For 10 crystals with the hcp structure, the elastic constant C11 and lattice parameter c were calculated at the PBEsol level using the unnamed plane-wave code. The results are collected in the following table.

```
crystal,C11 (GPa),c (Å)
Os,796.13,4.3101
Cu,251.65,4.1168
Re,656.43,4.4505
Gd,67.32,5.6972
Lu,99.87,5.3531
Y,77.26,5.5935
Ti,180.00,4.5898
Pd,279.73,4.5664
Ag,167.57,4.7379
Sc,107.11,5.0819
```

At one end of the elastic constant C11 range stands Os with 796.13 GPa. At the other end stands Gd with 67.32 GPa. Crystals with a higher elastic constant C11 tend to have a smaller lattice parameter c. An exception: Re has a higher elastic constant C11 than Cu (656.43 GPa and 251.65 GPa), but the lattice parameter c of Re, 4.4505 Å, is larger than that of Cu, 4.1168 Å.